Table: maximum atomic spin moment and density of states near the Fermi level of films with (110) faces

The table below lists the maximum atomic spin moment and density of states near the Fermi level of 13 films with (110) faces, all calculated with r2SCAN in VASP. Geometry: relaxed with PBEsol prior to the calculations recorded here.

| crystal | crystal structure | film | max. spin moment of an atom (μB) | DOS within 0.2 eV of the Fermi level (states/eV per atom) |
|---|---|---|---|---|
| MnFe2NiPt2(110) | P4/mmm | 7.6 Å | 4.3 | 0.690 |
| MnNi2Sb(110) | Heusler | 6.3 Å | 4.1 | 0.680 |
| Mn2CoGe(110) | F-43m | 4.0 Å | 3.9 | 0.618 |
| RaMo2(110) | – | 11 Å, Mo at the surface | 3.9 | 0.687 |
| MnFeCo2(110) | P4mm | 6.9 Å | 3.8 | 0.662 |
| FeNi2Pt(110) | Pmmm | 6.3 Å | 3.2 | 0.785 |
| CrFeSi4(110) | – | 8 Å, Cr at the surface | 3.1 | 0.606 |
| FeNiB(110) | Fmmm | 7.1 Å | 3.0 | 0.648 |
| Fe2Ni(110) | Cmme | 4.6 Å | 3.0 | 0.828 |
| Fe2CoNi(110) | Pmmm | 8.1 Å | 3.0 | 0.947 |
| Mn2AlW(110) | Heusler | 6.2 Å | 2.9 | 0.600 |
| Ti2Co(110) | I4/mmm | 10.4 Å | 1.2 | 0.790 |
| HfCoIrSi2(110) | Cmme | 9.5 Å | 0.8 | 0.448 |

At the top of the range for maximum atomic spin moment stood MnFe2NiPt2(110) with 4.3 μB, and at the bottom stood HfCoIrSi2(110) with 0.8 μB. No clear relation between the maximum atomic spin moment and the density of states near the Fermi level was seen in this table. Averaged over the 5 crystals that contain manganese, the maximum atomic spin moment was 3.8 μB, against 2.6 μB for the rest.